Here are the density of states near the Fermi level, surface energy, mean nearest-neighbour distance and work function of 14 films that contain aluminium. None of these values is taken from experiment: each comes from my own PBE calculation in the unnamed code.

| crystal | crystal structure | film | DOS within 0.2 eV of the Fermi level (states/eV per atom) | surface energy (J/m²) | mean nearest-neighbour distance (Å) | work function (eV) |
|---|---|---|---|---|---|---|
| HfNbAlC(10-10) | P-3m1 | 11.1 Å | 0.587 | 2.581 | 2.3476 | 3.900 |
| TiNbAlC(11-20) | P6_3mc | 4.6 Å | 0.710 | 2.490 | 2.2304 | 3.721 |
| Ti4Al2CN(11-20) | P-3m1 | 7.6 Å | 0.749 | 2.328 | 2.2152 | 3.264 |
| AlCo(001) | P2_13 | 6.9 Å | 1.194 | 2.177 | 2.3181 | 4.468 |
| Al5W(10-10) | P6_322 | 8.5 Å | 0.505 | 2.016 | 2.6715 | 4.174 |
| TiTaAl4(010) | Amm2 | 7.9 Å | 0.518 | 1.769 | 2.7544 | 4.331 |
| ZrAl3(100) | I4/mmm | 10.0 Å | 0.448 | 1.689 | 2.8363 | 4.247 |
| Al5NiPt2Ru2(110) | P4mm | 6.5 Å | 0.492 | 1.537 | 2.5357 | 4.714 |
| Y2AlSi2(100) | Immm | 10.2 Å | 0.637 | 1.405 | 2.6846 | 3.567 |
| Al4CuIr(11-20) | R-3m | 4.1 Å | 0.675 | 1.381 | 2.4602 | 4.457 |
| AlCu3(110) | Fm-3m | 6.2 Å | 0.323 | 1.357 | 2.5088 | 4.653 |
| Al4CoAg(11-20) | R-3m | 6.2 Å | 0.609 | 1.227 | 2.4316 | 4.449 |
| Al3Ag(010) | P2/c | 11.5 Å | 0.379 | 0.784 | 2.7957 | 4.196 |
| Ca3Al2GaSb(100) | Imm2 | 8.6 Å | 0.412 | 0.708 | 2.8487 | 3.541 |

In most cases, the crystal with the higher density of states near the Fermi level has the smaller mean nearest-neighbour distance. I note an exception in TiTaAl4(010) and AlCu3(110): TiTaAl4(010) has the higher density of states near the Fermi level (0.518 states/eV per atom, against 0.323 states/eV per atom for AlCu3(110)), while its mean nearest-neighbour distance of 2.7544 Å is larger than the 2.5088 Å of AlCu3(110). I find the highest density of states near the Fermi level for AlCo(001) (1.194 states/eV per atom) and the lowest for AlCu3(110) (0.323 states/eV per atom).